Crystals that contain tungsten: calculated net spin moment per atom and formation energy

For 9 crystals that contain tungsten, the net spin moment per atom and formation energy given in the table were obtained from PBEsol calculations performed with VASP 6.6.1. The mean atomic mass is not a calculated result but follows directly from the chemical formula.

| crystal | net moment per atom (μB) | formation energy (eV/atom) | mean atomic mass (u) |
|---|---|---|---|
| CoNi2W (Pmmm) | 0.0 | 0.04 | 90.04 |
| FeWN2 (P6_3/mmc) | 0.0 | -0.40 | 66.92 |
| CoCuW8Si2 (P422) | 0.0 | -0.05 | 137.45 |
| RuWO5 (P4/nmm) | 0.0 | -1.46 | 52.13 |
| VW3O8 (Cmmm) | 0.1 | -2.13 | 60.87 |
| HfTiWC (R3m) | 0.1 | -0.22 | 105.55 |
| Co3Ir3W2 (Amm2) | 0.1 | -0.22 | 140.14 |
| Ba2NiWO6 (Fm-3m) | 0.2 | -2.37 | 61.32 |
| Mn2AlW (Heusler) | 0.2 | -0.24 | 80.17 |

A higher formation energy is mostly found in crystals whose mean atomic mass is also higher. For Co3Ir3W2 and CoNi2W the tendency does not hold. With 140.14 u, the mean atomic mass of Co3Ir3W2 is higher than the 90.04 u of CoNi2W, yet its formation energy, -0.22 eV/atom, is lower than 0.04 eV/atom. A further exception concerns Ba2NiWO6 and RuWO5: although Ba2NiWO6 has the higher mean atomic mass (61.32 u against 52.13 u), its formation energy of -2.37 eV/atom is lower than the -1.46 eV/atom found for RuWO5. The highest formation energy in the table is found for CoNi2W, at 0.04 eV/atom, and the lowest for Ba2NiWO6, at -2.37 eV/atom.